The table lists the transverse speed of sound, product of resistivity and mean free path and Poisson's ratio of 7 crystals of space group Immm, as calculated with PBEsol in the unnamed code.

| crystal | transverse speed of sound (km/s) | resistivity × mean free path (×10⁻¹⁶ Ω m²) | Poisson's ratio |
|---|---|---|---|
| Ti2VC3 | 6.27 | 11.5 | 0.21 |
| Cu2Ru | 2.52 | 5.8 | 0.36 |
| AlRu3 | 3.53 | 7.6 | 0.30 |
| VMo3 | 3.46 | 7.4 | 0.31 |
| Nb2CuSi2 | 3.94 | 14.1 | 0.27 |
| Sc2AlSi2 | 4.61 | 14.3 | 0.23 |
| HfTi2C3 | 4.77 | 26.3 | 0.21 |

The Poisson's ratio broadly runs against the transverse speed of sound: where the transverse speed of sound is higher, the Poisson's ratio is mostly lower.